Crystals that contain sulfur: effective electron mass and minimum direct gap

The table lists effective electron mass and minimum direct gap for 8 crystals that contain sulfur, calculated with r2SCAN+D3(BJ) in VASP. Geometry relaxation was done separately, with PBE+D3(BJ).

| crystal | structure | electron mass (mₑ) | minimum direct gap (eV) |
|---|---|---|---|
| La2SeS2 | P-3m1 | 0.731 | 2.3 |
| HgS | P3_221 | 0.555 | 1.5 |
| Na4SrS2F2 | P4/mmm | 0.538 | 2.1 |
| GeSnS4 | P2/m | 0.504 | 1.3 |
| SnS2 | CdI2 type | 0.395 | 2.2 |
| SiSnSe2S2 | Pm | 0.263 | 1.0 |
| GaInSeS | P6_3mc | 0.155 | 1.0 |
| GaInSeS | R3m | 0.145 | 1.2 |

Effective electron mass ranges from 0.145 mₑ for GaInSeS (R3m) to 0.731 mₑ for La2SeS2. Crystals with a larger effective electron mass mostly have a larger minimum direct gap as well. HgS and SnS2 depart from this. The effective electron mass of HgS is larger (0.555 mₑ against 0.395 mₑ), but its minimum direct gap is smaller (1.5 eV against 2.2 eV).